## Mean nearest-neighbour distance, electron affinity, band gap and surface energy of films that contain arsenic

Listed below are 16 films that contain arsenic, each with its mean nearest-neighbour distance, electron affinity, band gap and surface energy, all calculated with LDA as implemented in GPAW.

| crystal | crystal structure | film | mean nearest-neighbour distance (Å) | electron affinity (eV) | band gap (eV) | surface energy (J/m²) |
|---|---|---|---|---|---|---|
| BaZn2As2(010) | Pnma | 6.3 Å | 2.5712 | 3.74 | 0.5 | 0.785 |
| AlGaSbAs(11-20) | P3m1 | 4.1 Å | 2.4334 | 3.99 | 1.6 | 0.597 |
| Ga3AlAs4(010) | Cm | 4.0 Å | 2.3820 | 4.00 | 1.8 | 0.654 |
| Al2GaAsP2(11-20) | P3m1 | 3.9 Å | 2.3040 | 4.01 | 1.9 | 0.805 |
| GaAs(10-10) | wurtzite | 10.3 Å | 2.4063 | 4.12 | 1.0 | 0.676 |
| AlIn2As2P(010) | Cm | 8.3 Å | 2.4263 | 4.23 | 1.1 | 0.760 |
| AlGaInAs3(11-20) | P3m1 | 8.1 Å | 2.4520 | 4.27 | 1.0 | 0.726 |
| Al2In2As3P(010) | Cm | 8.2 Å | 2.4312 | 4.28 | 1.2 | 0.731 |
| AlGa4As5(010) | Cm | 8.0 Å | 2.4222 | 4.31 | 0.9 | 0.808 |
| B2SbAs(11-20) | R3m | 3.5 Å | 2.0110 | 4.36 | 1.0 | 1.181 |
| CuAsS(100) | Pnma | 5.6 Å | 2.2049 | 4.41 | 0.3 | 0.625 |
| ZnGeAs2(110) | I-42d | 4.0 Å | 2.3458 | 4.58 | 1.0 | 0.683 |
| AlBAs2(11-20) | R3m | 16.4 Å | 2.1421 | 4.65 | 0.1 | 0.662 |
| AlIn3As4(010) | Cm | 6.3 Å | 2.5195 | 4.92 | 0.3 | 0.734 |
| BeGeAs2(11-20) | R3m | 7.6 Å | 2.2463 | 4.97 | 0.2 | 0.942 |
| Al3As2P(100) | I-4m2 | 5.9 Å | 2.3832 | 5.32 | 0.3 | 1.015 |

Crystals with a larger band gap tend, on the whole, to have a smaller electron affinity. One departure concerns Al2In2As3P(010) and BaZn2As2(010). With a band gap of 1.2 eV, Al2In2As3P(010) exceeds BaZn2As2(010) (0.5 eV), while its electron affinity, at 4.28 eV, is larger than that of BaZn2As2(010), at 3.74 eV. Within this set, the largest band gap belongs to Al2GaAsP2(11-20) (1.9 eV), while the smallest band gap is found for AlBAs2(11-20) (0.1 eV). Separating out the 6 crystals that contain gallium gives a mean band gap of 1.4 eV for this group and 0.6 eV for the others.